## Change in volume per atom, distance to the site's neighbours and density of states near the Fermi level of point defects in crystals that contain platinum

The change in volume per atom, distance to the site's neighbours and density of states near the Fermi level of 9 point defects in crystals that contain platinum were computed with PBEsol in GPAW. The table collects the results.

```
crystal      crystal structure                                           defect  change in volume (%)  mean distance to neighbours (Å)  DOS within 0.4 eV of the Fermi level (states/eV per atom)
PdPtSi2                 Pmc2_1  25% Sn, +2.4% biaxial strain in the (010) plane                   5.0                           2.7675                                                        0.3
Pd3Pt3Si2Ge               Amm2                                         16.7% Cd                   1.8                           2.8211                                                        0.2
Ga3Pt2                   P-3m1                                         5.56% Sn                   1.4                           2.9057                                                        0.2
Fe3Pt               Cu3Au type                                         12.5% Pb                   1.2                           2.6735                                                        1.2
PtSi                      Pnma                                           25% Ga                   1.0                           2.6385                                                        0.2
CoNiPt                    P3m1                                           25% Cu                   0.6                           2.5909                                                        1.1
Al8CuPt3                  Cmmm                       Ga-doped, cell of 24 atoms                   0.1                           2.5550                                                        0.4
In2Pt             antifluorite                                         6.25% Mg                  -0.3                           2.7599                                                        0.4
Hg4Pt                    Im-3m                                           25% Mg                  -2.5                           2.6245                                                        0.2
```

Crystals with a larger change in volume per atom mostly have a larger distance to the site's neighbours as well. Compare PdPtSi2 with 25% Sn and Ga3Pt2 with 5.56% Sn. The change in volume per atom is 5.0 % for PdPtSi2 with 25% Sn and 1.4 % for Ga3Pt2 with 5.56% Sn. The distance to the site's neighbours of PdPtSi2 with 25% Sn, 2.7675 Å, is nevertheless smaller than that of Ga3Pt2 with 5.56% Sn, 2.9057 Å. At 2.9057 Å, the distance to the site's neighbours of Ga3Pt2 with 5.56% Sn is the largest in the set. The distance to the site's neighbours of Ga-doped Al8CuPt3 is the smallest, at 2.5550 Å.